### Calculated minimum direct gap and volume per atom for crystals of space group P31m

For 9 crystals of space group P31m I computed the minimum direct gap and volume per atom with PBEsol in VASP 6.6.1, and the results are collected in the table below. The mean atomic mass does not depend on the calculations at all, as it is fixed by the formula.

```
crystal,mean atomic mass (u),minimum direct gap (eV),volume per atom (Å³)
SiGe5Sn3C9,47.5,1.81,13.04
Al5GaSb6,77.9,0.74,29.20
AlIn2B3N6,31.1,1.96,9.62
K3Nb3B2O12,30.5,2.39,13.17
MgCd5O6,56.9,0.17,15.46
Si5SnC6,27.6,2.30,11.14
Al5InAs6,58.3,1.46,23.68
Sn3TeSe5,97.6,0.58,26.82
Ga6PN5,43.3,1.32,12.57
```

The minimum direct gap is largest for K3Nb3B2O12, at 2.39 eV, and smallest for MgCd5O6, at 0.17 eV. On the whole, a larger minimum direct gap goes along with a lower mean atomic mass in this set. One pair that goes against the trend is Al5GaSb6 and MgCd5O6. The minimum direct gap is 0.74 eV for Al5GaSb6 and 0.17 eV for MgCd5O6, while the mean atomic mass is 77.9 u and 56.9 u, so the mean atomic mass of Al5GaSb6 is higher despite its larger minimum direct gap.